The table lists formation energy, volume per atom, effective electron mass and band gap for 6 crystals that contain arsenic, calculated with SCAN in GPAW 26.7.0.

| crystal | structure | formation energy (eV/atom) | volume per atom (Å³) | electron mass (mₑ) | band gap (eV) |
|---|---|---|---|---|---|
| KSr2AsBr2 | P-6m2 | -1.829 | 34.0 | 0.28 | 0.903 |
| Al2SbAs | P-4m2 | -0.379 | 25.9 | 0.18 | 1.018 |
| Al2SbAs | P3m1 | -0.365 | 25.9 | 0.13 | 0.737 |
| Al3InSb2As2 | Pmm2 | -0.333 | 27.1 | 0.11 | 0.698 |
| Al2Ga2SbAs3 | P-4m2 | -0.370 | 24.3 | 0.09 | 1.051 |
| AlGa4As5 | I-4 | -0.425 | 22.8 | 0.06 | 1.129 |

Volume per atom tends to be larger where effective electron mass is larger. Compare Al2SbAs (P-4m2) and Al3InSb2As2. Al2SbAs (P-4m2) has a larger effective electron mass (0.18 mₑ vs 0.11 mₑ), but its volume per atom is smaller: 25.9 Å³ vs 27.1 Å³. The effective electron mass of KSr2AsBr2, 0.28 mₑ, is the largest in the table. That of AlGa4As5, 0.06 mₑ, is the smallest.